**Table of distance to the site's neighbours and change in volume per atom for indium-doped crystals that contain fluorine**

The following values of distance to the site's neighbours and change in volume per atom were obtained from MACE-MPA-0 calculations in MACE for 8 indium-doped crystals that contain fluorine.

```
crystal   crystal structure                                                              defect  mean distance to neighbours (Å)  change in volume (%)
CaCdF4                 R-3m                                          In-doped, cell of 24 atoms                            2.301                -0.280
Rb2KCrF6              Fm-3m                                          In-doped, cell of 40 atoms                            2.095                 2.451
CaPbF4                 R-3m  In-doped, −1% biaxial strain in the (0001) plane, cell of 24 atoms                            2.427                -1.309
CdPtF6                  R-3                                          In-doped, cell of 32 atoms                            2.099                 4.478
BaZnSbF              P4/nmm                                          In-doped, cell of 32 atoms                            2.899                 0.996
TiNF                 I4_1md                                          In-doped, cell of 30 atoms                            2.165                 3.715
CaAlF5                 C2/c                                          In-doped, cell of 28 atoms                            2.089                 5.385
LaLuF6                 P2/m                                          In-doped, cell of 32 atoms                            2.324                -3.002
```

The distance to the site's neighbours is largest for In-doped BaZnSbF, at 2.899 Å, and smallest for In-doped CaAlF5, at 2.089 Å. On the whole, a larger change in volume per atom goes together with a smaller distance to the site's neighbours in this table. The tendency does not hold for every pair. For In-doped BaZnSbF, the change in volume per atom is larger than for In-doped LaLuF6 (0.996 % and -3.002 %), but the distance to the site's neighbours is larger (2.899 Å and 2.324 Å).